# Young's modulus, transverse speed of sound, density and maximum zone-centre phonon frequency without LO shift, crystals of the CsCl type

Calculated with r2SCAN in VASP: Young's modulus, transverse speed of sound, density and maximum zone-centre phonon frequency without LO shift for 15 crystals of the CsCl type.

| crystal | Young's modulus (GPa) | transverse speed of sound (km/s) | density (g/cm³) | max. phonon at Γ, no LO shift (cm⁻¹) |
|---|---|---|---|---|
| BeNi | 267 | 4.022 | 6.5 | 506 |
| ScNi | 128 | 2.977 | 5.5 | 202 |
| MgRh | 169 | 3.031 | 7.2 | 286 |
| YRh | 101 | 2.157 | 8.0 | 147 |
| CsI | 19 | 1.306 | 4.4 | 58 |
| GaIr | 164 | 1.942 | 15.6 | 173 |
| RuSi | 308 | 3.671 | 8.6 | 234 |
| TiCu | 129 | 2.729 | 6.4 | 209 |
| HfCo | 216 | 2.615 | 12.5 | 182 |
| NbMo | 211 | 2.902 | 9.3 | 256 |
| NbW | 197 | 2.299 | 13.6 | 234 |
| BaHg | 37 | 1.377 | 7.8 | 72 |
| CoSi | 229 | 3.546 | 6.9 | 294 |
| AlNi | 219 | 3.724 | 6.1 | 310 |
| AlIr | 292 | 2.866 | 13.6 | 297 |

The highest maximum zone-centre phonon frequency without LO shift belongs to BeNi (506 cm⁻¹), the lowest maximum zone-centre phonon frequency without LO shift to CsI (58 cm⁻¹). Transverse speed of sound tends to be higher where maximum zone-centre phonon frequency without LO shift is higher. AlIr and RuSi go against this: AlIr has the higher maximum zone-centre phonon frequency without LO shift (297 cm⁻¹ against 234 cm⁻¹) but the lower transverse speed of sound (2.866 km/s against 3.671 km/s).